Crystals that contain oxygen: minimum direct gaps

Below are 10 crystals that contain oxygen. The minimum direct gaps in the table come from mBJ calculations run in VASP. The crystal structures were relaxed with PBE beforehand, and these calculations use those geometries. Unlike the other columns, the mean atomic mass comes from the formula, not from the calculations.

```
crystal    structure  minimum direct gap (eV)  mean atomic mass (u)
Ag2CO3          C2/m                      2.4                    46
YbNbO4          Cmmm                      3.2                    55
NaLiTa2O6         R3                      4.6                    49
TiSi2O6           C2                      5.0                    22
TaSbO5          Cmcm                      2.5                    55
MnAlO3           P-1                      2.5                    26
HfO2          Pca2_1                      6.2                    70
LuInO3          Pnma                      4.3                    68
Na2WO4        spinel                      6.2                    42
YScAl2O6       I-42m                      4.1                    28
```

I could not find a consistent link between the minimum direct gap and the mean atomic mass in these data.